We calculated the mean nearest-neighbour distance, density and formation energy of 7 crystals that contain germanium. The method was PET-MAD-S 1.6. The calculations ran in UPET. The mean atomic mass comes from the formula alone. No calculation was needed for it.

| crystal | mean nearest-neighbour distance (Å) | mean atomic mass (u) | density (g/cm³) | formation energy (eV/atom) |
|---|---|---|---|---|
| SiGe2 (I4/mmm) | 2.7009 | 58 | 5.297 | 0.62 |
| LiPd2Ge (Heusler) | 2.6101 | 73 | 8.869 | −0.59 |
| RuGe (CsCl type) | 2.6067 | 87 | 10.578 | −0.23 |
| Si5Ge3 (P3m1) | 2.3755 | 45 | 3.529 | 0.02 |
| CdGeN2 (R3m) | 1.9243 | 53 | 6.517 | 0.20 |
| Zr4Si7Ge (Cm) | 2.5806 | 53 | 5.174 | −0.65 |
| ScGe4Bi3Te10 (Pm) | 2.8437 | 124 | 6.342 | −0.28 |

No crystal in the table has a density above that of RuGe, which is 10.578 g/cm³. No crystal has one below that of Si5Ge3, which is 3.529 g/cm³. The mean atomic mass and the density tend to rise together. There may be exceptions. Compare ScGe4Bi3Te10 with LiPd2Ge. ScGe4Bi3Te10 has a mean atomic mass of 124 u, LiPd2Ge one of 73 u. Still, ScGe4Bi3Te10 has a lower density, with 6.342 g/cm³ against 8.869 g/cm³. ScGe4Bi3Te10 has the heavier atoms. Still, it is the less dense of the two. Its atoms take up more room, 32.6 Å³ per atom against 13.7 Å³ for LiPd2Ge. Density is mean atomic mass over volume per atom, so this explains the result. Split the table into two groups. The 3 crystals that contain silicon have a mean density of 4.667 g/cm³. The rest have a mean of 8.076 g/cm³.